The table holds calculated mean nearest-neighbour distance and formation energy. It covers 14 crystals that contain tantalum. The calculations used r2SCAN in the unnamed code.

| crystal | mean nearest-neighbour distance (Å) | formation energy (eV/atom) |
|---|---|---|
| Ta5NbC6 (P-3m1) | 2.2281 | -0.735 |
| TaCo2Cu (P4/mmm) | 2.5287 | -0.023 |
| TaVN (P3m1) | 2.0644 | -0.938 |
| Ta2AgRu (I4/mmm) | 2.8333 | 0.096 |
| TaAl2Cu (P4/mmm) | 2.7305 | -0.289 |
| TiTa2Mo3 (P4/mmm) | 2.7657 | -0.125 |
| TiTaC2 (P4/mmm) | 2.1951 | -0.961 |
| Ba5Ta2Nb2O15 (P-3m1) | 2.0955 | -3.271 |
| TaAlCoNi (P4mm) | 2.4953 | -0.375 |
| TaW3CN3 (P3m1) | 2.1678 | -0.432 |
| TaWCN (P-6m2) | 2.1892 | -0.623 |
| ZrTaAl2 (P4/mmm) | 2.8846 | -0.356 |
| TiTa2C3 (P-3m1) | 2.2058 | -0.883 |
| ZrTa8Nb (P-1) | 2.8457 | 0.061 |

The formation energy and the mean nearest-neighbour distance tend to rise together. A higher formation energy usually comes with a larger mean nearest-neighbour distance. An exception: TaCo2Cu has a higher formation energy than ZrTaAl2 (-0.023 eV/atom against -0.356 eV/atom). Its mean nearest-neighbour distance is smaller all the same (2.5287 Å against 2.8846 Å). Of all entries, ZrTaAl2 has the largest mean nearest-neighbour distance: 2.8846 Å. At the other end is TaVN, with 2.0644 Å.